## Calculated mean nearest-neighbour distance, layer spacing, energy above the bulk and density of states near the Fermi level of sheets that contain molybdenum

The table below gives the mean nearest-neighbour distance, layer spacing, energy above the bulk and density of states near the Fermi level of 12 sheets that contain molybdenum, all calculated with PBE+D3(BJ) in VASP.

| crystal | form | mean nearest-neighbour distance (Å) | layer spacing (Å) | energy above the bulk (J/m²) | DOS within 0.2 eV of the Fermi level (states/eV per atom) |
|---|---|---|---|---|---|
| TiPdMoS6 | 2 layers | 2.38 | 5.6245 | 0.596 | 0.2 |
| TaMo2SeS5 | 2 layers | 2.42 | 5.9634 | 0.623 | 0.4 |
| NbMoSeS3 | 2 layers | 2.44 | 5.9858 | 0.618 | 0.5 |
| TiPdMoSe6 | 2 layers | 2.51 | 6.0141 | 0.598 | 0.2 |
| ReMoS4 | 3 layers | 2.39 | 6.0232 | 0.596 | 0.5 |
| HfW2MoSe4S4 | 2 layers | 2.47 | 6.1277 | 0.583 | 0.4 |
| MoPI | 2 layers | 2.55 | 6.2201 | 1.314 | 0.5 |
| MoTe2 | 2 layers | 2.73 | 6.6755 | 0.611 | 0.3 |
| TiVMo2Te8 | 2 layers | 2.71 | 13.0160 | 0.745 | 0.5 |
| TiMo3Te8 | 2 layers | 2.73 | 13.1018 | 0.700 | 0.4 |
| TiWMo2Te8 | 2 layers | 2.73 | 13.1466 | 0.704 | 0.4 |
| WMo2SnTe8 | 2 layers | 2.78 | 13.8682 | 0.585 | 0.5 |

The mean nearest-neighbour distance is largest for WMo2SnTe8 and smallest for TiPdMoS6, the two values being 2.78 Å and 2.38 Å. There is a general tendency for the layer spacing to be larger in crystals with a larger mean nearest-neighbour distance. Compared with ReMoS4, NbMoSeS3 has the larger mean nearest-neighbour distance (2.44 Å against 2.39 Å) and yet the smaller layer spacing (5.9858 Å against 6.0232 Å).